For 11 crystals that contain zinc, I computed the band gaps with VASP 6.6.1 at the LAK level, and the results are collected in the following table. I took the structures from an earlier relaxation with PBEsol. Unlike the other columns, the mean atomic mass was not calculated but derived from the formula of each crystal.

| crystal | mean atomic mass (u) | band gap (eV) |
|---|---|---|
| Zn3CdTe4 (Cm) | 102.37 | 1.82 |
| SrHfZn4Sb4 (P2/m) | 101.47 | 0.00 |
| ZnCdSe2 (P-4m2) | 83.93 | 1.78 |
| Zn2CdHgS4 (P3m1) | 71.50 | 1.53 |
| Zn4Se3O (R3m) | 64.30 | 0.60 |
| TiZn3 (Cu3Au type) | 61.00 | 0.00 |
| Zn2SeS (P6_3mc) | 60.45 | 2.58 |
| ZnBe2Cu3 (P-3m1) | 45.67 | 0.00 |
| MgZnCdO3 (Cm) | 41.68 | 1.50 |
| MgZn2O3 (P6_3mc) | 33.84 | 2.08 |
| ZnSiO3 (Cm) | 28.29 | 1.77 |

In this table, the mean atomic mass and the band gap show no clear relation to each other. The mean atomic mass does not separate TiZn3 and Zn2SeS (61.00 u against 60.45 u), but the band gap does, at 0.00 eV and 2.58 eV.